The table below gives the density, mean nearest-neighbour distance and formation energy of 15 crystals that contain tungsten. All values were obtained from rev-vdW-DF2 calculations carried out in VASP.

```
crystal      structure  density (g/cm³)  mean nearest-neighbour distance (Å)  formation energy (eV/atom)
WMoTe3Se         P-3m1            8.494                                 2.68                       −0.24
Ti2W2Te5Se3       P3m1            7.586                                 2.66                       −0.49
WTeSe            P-6m2            9.430                                 2.64                       −0.27
HfW3Te2Se6       P-6m2            8.911                                 2.61                       −0.54
Ti2WMoSe8        P-6m2            6.579                                 2.55                       −0.81
WSe2               R3m            9.158                                 2.55                       −0.55
TiW2Se6            R-3            7.918                                 2.54                       −0.58
TiWSe3S           P3m1            6.765                                 2.51                       −0.86
ZrWS4             P2/m            5.735                                 2.46                       −1.12
VW3Se3S5          P3m1            7.378                                 2.44                       −0.83
WMo3Se3S5           Pm            6.344                                 2.44                       −0.88
W2SeS3           P-6m2            8.071                                 2.44                       −0.86
NbW2MoS8          Pmm2            6.195                                 2.42                       −1.04
TiWMo2S8          Pmm2            5.224                                 2.41                       −1.06
ReWO6             Pmma            7.713                                 1.82                       −1.88
```

- Of the crystals considered, WMoTe3Se has the highest formation energy, at −0.24 eV/atom, whereas ReWO6, at −1.88 eV/atom, has the lowest.
- A higher formation energy is, on the whole, accompanied by a larger mean nearest-neighbour distance.
- This tendency is not without exceptions. VW3Se3S5 has a higher formation energy than ZrWS4 (−0.83 eV/atom against −1.12 eV/atom), yet its mean nearest-neighbour distance is smaller (2.44 Å against 2.46 Å).
- Crystals that contain selenium, of which there are 11, show a mean formation energy of −0.63 eV/atom, against −1.27 eV/atom for the rest of the table.